Films with (010) faces, calculated density of states near the Fermi level and work function

For 10 films with (010) faces, density of states near the Fermi level and work function were calculated with PW91 using VASP and are tabulated below. The structures used here were relaxed with PBEsol in advance.

| crystal | crystal structure | film | DOS within 0.2 eV of the Fermi level (states/eV per atom) | work function (eV) |
|---|---|---|---|---|
| Pd3Ir(010) | P2_1/m | 3.9 Å | 1.560 | 5.22 |
| CoPtSi2(010) | Pmc2_1 | 17.7 Å | 0.294 | 4.76 |
| NbIrSi(010) | Pnma | 7.6 Å | 0.785 | 4.73 |
| TiTaSi4(010) | Amm2 | 7.1 Å | 0.456 | 4.68 |
| Ru2AsP(010) | Pmn2_1 | 11.2 Å | 0.812 | 4.62 |
| ZnAl2Ga2Pt(010) | R3m | 4.2 Å | 0.441 | 4.36 |
| WMoSi3Ge(010) | Amm2 | 6.8 Å | 0.663 | 4.30 |
| TaWSi4(010) | Cmmm | 15.9 Å | 0.341 | 4.27 |
| FeNiB(010) | Ima2 | 10.0 Å | 0.831 | 4.03 |
| TiNbGe2(010) | Cmmm | 7.0 Å | 0.772 | 3.99 |

At 1.560 states/eV per atom, the density of states near the Fermi level of Pd3Ir(010) is the highest density of states near the Fermi level in the table. At 0.294 states/eV per atom, that of CoPtSi2(010) is the lowest density of states near the Fermi level. Here the work function says little about the density of states near the Fermi level. The 5 crystals that contain silicon have a mean density of states near the Fermi level of 0.508 states/eV per atom, the others one of 0.883 states/eV per atom.